Using SevenNet 0.13.0 and the SevenNet-l3i5+D3(BJ) method, we computed the surface energy and mean nearest-neighbour distance for 17 films that contain oxygen, and the table gathers them in one place.

```
crystal          crystal structure    film  surface energy (J/m²)  mean nearest-neighbour distance (Å)
LaClO(100)                  P4/nmm   4.1 Å                  0.611                                2.507
YClO(100)                   P4/nmm   9.8 Å                  0.946                                2.437
BaScIO2(100)                  Cmcm   9.1 Å                  1.105                                2.395
Y2O3(0001)                    R-3c  14.9 Å                  1.585                                2.200
MgO(001)                 rock salt   8.3 Å                  1.335                                2.100
HfO2(100)                 P4_2/nmc   5.3 Å                  2.049                                2.077
ScInO3(0001)                   R-3   9.7 Å                  1.343                                2.073
MgZnO2(11-20)                 R-3m   7.6 Å                  2.139                                2.051
BaTa2O6(100)                  Pbam   9.1 Å                  0.986                                2.009
GaInO3(0001)                   R-3  18.8 Å                  1.311                                1.999
ScZnInO4(11-20)                R3m   6.9 Å                  1.236                                1.991
Ga2O3(0001)                   R-3c   9.0 Å                  1.214                                1.888
ZrTiO4(100)                     C2   4.9 Å                  0.883                                1.883
GeO2(110)                   rutile   6.3 Å                  0.992                                1.835
Al2O3(001)                    C2/m  16.3 Å                  1.793                                1.777
LiAlO2(001)               P4_12_12   6.3 Å                  1.918                                1.753
Li2CO3(001)                   C2/c  11.5 Å                  0.372                                1.494
```

Knowing the surface energy of a crystal here tells us little about its mean nearest-neighbour distance. The mean nearest-neighbour distance ranges from 1.494 Å for Li2CO3(001) up to 2.507 Å for LaClO(100).